# Computed values of density of states near the Fermi level, work function and surface energy for films with (001) faces

Calculations with PBEsol in VASP were carried out for 8 films with (001) faces. The table gives the resulting density of states near the Fermi level, work function and surface energy.

| crystal | crystal structure | film | DOS within 0.2 eV of the Fermi level (states/eV per atom) | work function (eV) | surface energy (J/m²) |
|---|---|---|---|---|---|
| Al2GaAs3(001) | Immm | 16.8 Å | 0.50 | 4.702 | 0.88 |
| AuSn2Sb2(001) | C2/c | 9.8 Å | 0.36 | 4.229 | 0.43 |
| PtGe4(001) | P4/nbm | 9.7 Å | 0.36 | 4.623 | 0.63 |
| WMoSi4(001) | I4_1/amd | 3.9 Å | 1.13 | 4.498 | 2.64 |
| PtMo(001) | Pmma | 9.8 Å | 0.94 | 5.237 | 2.54 |
| Ti2Cu(001) | I4/mmm | 10.6 Å | 1.77 | 4.071 | 2.80 |
| Ti3Nb2N5(001) | Immm | 15.2 Å | 0.48 | 3.517 | 2.79 |
| Fe2Co3(001) | C2/m | 7.9 Å | 1.09 | 4.383 | 2.99 |

Although the surface energy is almost identical for Ti2Cu(001) and Ti3Nb2N5(001), at 2.80 J/m² and 2.79 J/m², their density of states near the Fermi level differs markedly: 1.77 states/eV per atom against 0.48 states/eV per atom. In most cases, a crystal with a higher surface energy also has a higher density of states near the Fermi level. The tendency does not hold for Ti3Nb2N5(001) and PtMo(001). Although the surface energy of Ti3Nb2N5(001) is higher (2.79 J/m², compared with 2.54 J/m²), its density of states near the Fermi level of 0.48 states/eV per atom is lower than the 0.94 states/eV per atom of PtMo(001).